# Titanium vacancies: maximum shift of a host atom and outward shift of the neighbours

Calculations with GFN1-xTB, performed in tblite, yield the maximum shift of a host atom and outward shift of the neighbours of the 18 titanium vacancies listed below.

```
crystal,crystal structure,defect,max. shift of a host atom (Å),mean outward shift of neighbours (Å)
Ti3AlO6,R3,"Ti vacancy (site 3 of 3), cell of 39 atoms",0.312,0.171
Ti3CN2,P-3m1,"Ti vacancy (next to 6 N), cell of 23 atoms",0.128,0.128
Ti4MoN5,C2/m,"Ti vacancy (site 1 of 2), cell of 29 atoms",0.219,0.118
Ti2O,CdI2 type,"Ti vacancy, cell of 26 atoms",0.121,0.118
HfTi4N5,C2/m,"Ti vacancy (site 2 of 2), cell of 29 atoms",0.159,0.117
Ti5CN4,C2/m,"Ti vacancy (next to 1 C and 5 N), cell of 29 atoms",0.130,0.111
HfTi5N6,P-3m1,"Ti vacancy (site 3 of 3), cell of 47 atoms",0.116,0.107
TiN,I4/mmm,"Ti vacancy, +3% biaxial strain in the (001) plane, cell of 31 atoms",0.143,0.107
Ti4C3N,R-3m,"Ti vacancy (next to 3 C and 3 N), cell of 31 atoms",0.124,0.102
Ti2CN,P4/mmm,"Ti vacancy (next to 2 C and 4 N), cell of 31 atoms",0.118,0.101
HfTi4N4,I4/m,"Ti vacancy, cell of 35 atoms",0.148,0.100
Ti6CN5,P2/m,"Ti vacancy (site 3 of 4), cell of 23 atoms",0.122,0.082
Ti4CN3,R-3m,"Ti vacancy (next to 3 C and 3 N), cell of 31 atoms",0.089,0.079
TiO,P-62m,"Ti vacancy (3-fold site), cell of 35 atoms",0.067,0.067
ZrTi7N4,Amm2,"Ti vacancy (site 2 of 4), cell of 23 atoms",0.420,0.049
Ti2N,P4_2/mnm,"Ti vacancy, cell of 23 atoms",0.166,0.034
TiVC2,P4/mmm,"Ti vacancy, cell of 31 atoms",0.048,0.008
TiSi3C4,Pmm2,"Ti vacancy, cell of 31 atoms",0.774,-0.202
```

With respect to the maximum shift of a host atom, the extremes are the Ti vacancy in TiSi3C4 at 0.774 Å and the Ti vacancy in TiVC2 at 0.048 Å. For the crystals in the table, the outward shift of the neighbours does not follow the maximum shift of a host atom in any evident way.